Crystals of space group P6_3/mmc: density of states near the Fermi level, density and mean nearest-neighbour distance

The table lists density of states near the Fermi level, density and mean nearest-neighbour distance for 7 crystals of space group P6_3/mmc, all computed with PBE+D3(BJ) in GPAW 26.7.0.

| crystal | DOS within 0.2 eV of the Fermi level (states/eV per atom) | density (g/cm³) | mean nearest-neighbour distance (Å) |
|---|---|---|---|
| RhSe2 | 0.75 | 7.39 | 2.51 |
| PtS2 | 0.59 | 8.18 | 2.44 |
| FeSe2 | 0.53 | 6.47 | 2.41 |
| SnSe2 | 0.41 | 6.29 | 2.81 |
| GeS2 | 0.37 | 4.20 | 2.49 |
| SiS2 | 0.14 | 2.92 | 2.36 |
| SnS2 | 0.13 | 4.60 | 2.62 |

The density of states near the Fermi level ranges from 0.13 states/eV per atom for SnS2 to 0.75 states/eV per atom for RhSe2. Where the density is higher, the density of states near the Fermi level is mostly higher as well. One exception is PtS2. Its density is higher than that of RhSe2 (8.18 g/cm³ vs 7.39 g/cm³), but its density of states near the Fermi level is lower (0.59 states/eV per atom vs 0.75 states/eV per atom). Mean density of states near the Fermi level: 0.31 states/eV per atom for the 4 crystals that contain sulfur, 0.56 states/eV per atom for the others. Down the group, the density of states near the Fermi level is not monotonic (SiS2 0.14 states/eV per atom, GeS2 0.37 states/eV per atom, SnS2 0.13 states/eV per atom).